Status of the change in volume per atom, maximum atomic spin moment and maximum gap near the Fermi level calculations for point defects in crystals that contain selenium

This report covers 6 point defects in crystals that contain selenium. For each of them I calculated the change in volume per atom, maximum atomic spin moment and maximum gap near the Fermi level with r2SCAN+D3(BJ) in the unnamed code, and the table gives the values.

```
crystal   crystal structure                      defect  change in volume (%)  max. spin moment of an atom (μB)  max. gap near the Fermi level (eV)
Sb2TeSe2                R3m  Ti-doped, cell of 35 atoms                −0.516                              0.89                                0.32
KNaSe          half-Heusler  Sb-doped, cell of 24 atoms                 3.362                              0.45                                1.46
InSe                    R3m   V-doped, cell of 28 atoms                −4.168                              3.25                                0.33
Sb2Te2Se               R-3m  Mn-doped, cell of 35 atoms                −1.590                              4.35                                0.40
MgSe              rock salt  Bi-doped, cell of 54 atoms                 1.472                              0.31                                1.35
In2SeS               P6_3mc   N-doped, cell of 32 atoms                −2.170                              0.51                                0.47
```

- The maximum gap near the Fermi level ranges from 0.32 eV for Ti-doped Sb2TeSe2 to 1.46 eV for Sb-doped KNaSe.
- I see a general tendency for a larger maximum gap near the Fermi level to go with a smaller maximum atomic spin moment.
- The trend does not hold for Mn-doped Sb2Te2Se and Ti-doped Sb2TeSe2. Although the maximum gap near the Fermi level of Mn-doped Sb2Te2Se is larger (0.40 eV compared with 0.32 eV), its maximum atomic spin moment of 4.35 μB is larger than the 0.89 μB of Ti-doped Sb2TeSe2.